Calculated density and volume per atom of crystals that contain molybdenum

The table lists the density and volume per atom of 10 crystals that contain molybdenum, as calculated with PET-OMAD-S in UPET. The values of mean atomic mass were obtained from the formula, not from the calculations.

| crystal | structure | density (g/cm³) | volume per atom (Å³) | mean atomic mass (u) |
|---|---|---|---|---|
| VMoN2 | P4/mmm | 7.857 | 9.24 | 43.73 |
| LiMoN2 | R-3m | 5.764 | 9.43 | 32.73 |
| W2MoN3 | P3m1 | 12.176 | 11.49 | 84.28 |
| AlMo3C2 | P6_3/mmc | 7.747 | 12.11 | 56.48 |
| GaMoSi | P3_212 | 7.641 | 14.04 | 64.59 |
| RuMo3Ge4 | R3 | 9.508 | 14.83 | 84.93 |
| Nb2V3Mo | R-3m | 7.930 | 15.17 | 72.43 |
| Hf8Mo4CN3 | P-3m1 | 12.707 | 15.24 | 116.61 |
| Ti2Mo3 | C2/m | 8.274 | 15.40 | 76.72 |
| Nb3Mo4 | C2/m | 9.711 | 16.18 | 94.65 |

Where the volume per atom is larger, the mean atomic mass is mostly higher too. An exception is found in GaMoSi and W2MoN3: the volume per atom of GaMoSi is larger (14.04 Å³ against 11.49 Å³), yet its mean atomic mass is lower (64.59 u against 84.28 u). The smallest volume per atom was calculated for VMoN2 and the largest for Nb3Mo4, with values of 9.24 Å³ and 16.18 Å³ respectively.